Point defects in crystals that contain silicon: distance to the site's neighbours, change in volume per atom and maximum gap near the Fermi level

The table below lists the distance to the site's neighbours, change in volume per atom and maximum gap near the Fermi level of 10 point defects in crystals that contain silicon. All values were calculated with r2SCAN in VASP 6.6.1.

```
crystal     crystal structure                      defect  mean distance to neighbours (Å)  change in volume (%)  max. gap near the Fermi level (eV)
Si4PbC5                   I-4                        5% N                             1.96                 -0.39                                 2.3
MgSiO3                   Cmcm  Ge-doped, cell of 30 atoms                             1.89                  2.11                                 5.3
Si3SnC4                 P-43m   N-doped, cell of 32 atoms                             2.00                 -0.48                                 1.7
Si7Ge                      Cm                    7.14% Al                             2.43                  1.61                                 0.3
Si3Ge2SnN8                 C2  In-doped, cell of 28 atoms                             2.10                  4.70                                 1.9
SiO2                     C2/c  Ag-doped, cell of 24 atoms                             2.03                  0.54                                 4.5
Si3N4                   Fd-3m                     3.12% C                             1.89                  0.61                                 3.0
SiC                       R3m                    14.3% Sb                             2.18                  7.65                                 1.0
SiGe              zinc blende  Ga-doped, cell of 32 atoms                             2.43                  0.39                                 0.8
SnSiO4                     Pc                     6.25% N                             1.74                  0.69                                 2.0
```

A tendency was apparent for the maximum gap near the Fermi level to be smaller in crystals whose distance to the site's neighbours was larger. A comparison of Ag-doped SiO2 and SnSiO4 with 6.25% N gave a contrary result: Ag-doped SiO2 had a larger distance to the site's neighbours (2.03 Å, against 1.74 Å for SnSiO4 with 6.25% N), but its maximum gap near the Fermi level was larger (4.5 eV, against 2.0 eV). Separating the 3 crystals that contain germanium from the others gave a mean distance to the site's neighbours of 2.32 Å for the former and 1.96 Å for the latter.